### Computed values of density, volume per atom and Poisson's ratio for crystals of space group P6/mmm

For 12 crystals of space group P6/mmm, the table gives the density, volume per atom and Poisson's ratio as calculated with MACE-MPA-0 in MACE 0.3.16.

| crystal | density (g/cm³) | volume per atom (Å³) | Poisson's ratio |
|---|---|---|---|
| ScPt5 | 15.78 | 17.895 | 0.3606 |
| SrGa2 | 4.82 | 26.090 | 0.1979 |
| LaYRu6B4 | 8.88 | 13.679 | 0.3335 |
| CdRe3Ge2 | 12.41 | 18.200 | 0.3361 |
| Hf | 13.30 | 22.279 | 0.2812 |
| ScZn5 | 6.45 | 15.962 | 0.2296 |
| WO3 | 6.13 | 15.696 | 0.2506 |
| MgCo6Sn6 | 8.57 | 16.243 | 0.3276 |
| ZrFe6Si6 | 6.21 | 12.237 | 0.2467 |
| BaPb5 | 9.58 | 33.885 | 0.3264 |
| LaMg2Al3 | 3.45 | 21.559 | 0.2272 |
| CaMg9Fe2 | 2.38 | 21.527 | 0.2614 |

- Of the crystals in the table, ScPt5 has the highest Poisson's ratio, 0.3606, and SrGa2 the lowest Poisson's ratio, 0.1979.
- In most cases, where the density is higher, the Poisson's ratio is higher too.
- Hf and LaYRu6B4 depart from this pattern. The density is higher for Hf (13.30 g/cm³) than for LaYRu6B4 (8.88 g/cm³), yet the Poisson's ratio of Hf, at 0.2812, is lower than the 0.3335 found for LaYRu6B4.